### Calculated change in volume per atom, distance to the site's neighbours and maximum gap near the Fermi level of point defects in crystals that contain strontium

The table below gives the change in volume per atom, distance to the site's neighbours and maximum gap near the Fermi level of 9 point defects in crystals that contain strontium. I calculated all values with r2SCAN in the unnamed code.

```
crystal    crystal structure                      defect  change in volume (%)  mean distance to neighbours (Å)  max. gap near the Fermi level (eV)
Sr2ZnBiP              P2_1/m  Sn-doped, cell of 30 atoms                -0.188                           2.6416                                 0.4
SrCuSeF               P4/nmm                      25% Na                -0.154                           2.3078                                 1.8
Sr3SiO                  Imma  Ge-doped, cell of 40 atoms                 0.075                           3.5769                                 0.4
SrTa2O6               P4/mmm  Hf-doped, cell of 36 atoms                 1.432                           2.0678                                 2.8
SrSiO3                  C2/c  Ga-doped, cell of 30 atoms                 1.902                           1.8297                                 4.9
Sr3V2O8                 R-3m                    12.5% Sn                 1.917                           1.9299                                 3.9
Sr2NbAlO6              Fm-3m  Cl-doped, cell of 40 atoms                 3.593                           2.2633                                 3.3
Sr2Ti3O8                C2/m  In-doped, cell of 26 atoms                 3.614                           2.1777                                 2.3
Sr3Al2O6              I4/mmm   S-doped, cell of 44 atoms                 3.750                           2.2161                                 2.0
```

Among these crystals, the distance to the site's neighbours reaches its maximum of 3.5769 Å for Ge-doped Sr3SiO and its minimum of 1.8297 Å for Ga-doped SrSiO3. A larger maximum gap near the Fermi level usually goes with a smaller distance to the site's neighbours in this table. Compared with In-doped Sr2Ti3O8, Cl-doped Sr2NbAlO6 has a larger maximum gap near the Fermi level, 3.3 eV against 2.3 eV. Its distance to the site's neighbours, however, is larger: 2.2633 Å for Cl-doped Sr2NbAlO6 and 2.1777 Å for In-doped Sr2Ti3O8.